# Computed density and elastic constant C33 in elemental crystals

The following 8 elemental crystals are listed with their density and elastic constant C33, as calculated with PBE+D3(BJ) in the program VASP.

\begin{tabular}{lrrr}
\hline
crystal & structure & density (g/cm³) & C33 (GPa) \\
\hline
In & I4/mmm & 7.311 & 46.18 \\
Te & P3\_121 & 6.615 & 87.48 \\
Te & P3\_221 & 6.610 & 87.06 \\
As & R-3m & 5.926 & 64.27 \\
Se & P3\_221 & 5.368 & 98.49 \\
Se & P3\_121 & 5.365 & 98.37 \\
S & P3\_121 & 2.233 & 123.87 \\
S & P3\_221 & 2.233 & 123.74 \\
\hline
\end{tabular}

There is a tendency for the elastic constant C33 to be lower where the density is higher. Te (P3_121) and As go against this tendency. The density of Te (P3_121) is higher (6.615 g/cm³ against 5.926 g/cm³), while its elastic constant C33 is higher: 87.48 GPa against 64.27 GPa. The highest elastic constant C33 in the table belongs to S (P3_121) (123.87 GPa), the lowest to In (46.18 GPa).